Crystals of space group I-4m2 that contain germanium: density and lattice parameter a

For 6 crystals of space group I-4m2 that contain germanium I give here the density and lattice parameter a. The values come from my own calculations with r2SCAN+rVV10, run in the unnamed code.

```
crystal     density (g/cm³)   a (Å)
Si2Ge                 3.430  3.8919
GeSb2S4               4.636  5.4389
GeSb2Te2S2            5.438  5.7367
GeSn2                 5.626  4.4161
GeSb2Te4              6.281  6.0462
GeBi2Te2S2            6.533  5.8685
```

The lattice parameter a ranges from 3.8919 Å for Si2Ge to 6.0462 Å for GeSb2Te4. I see a general tendency for the lattice parameter a to be larger in crystals whose density is higher. GeSn2 has a higher density than GeSb2S4 (5.626 g/cm³ against 4.636 g/cm³), yet its lattice parameter a is smaller: 4.4161 Å against 5.4389 Å.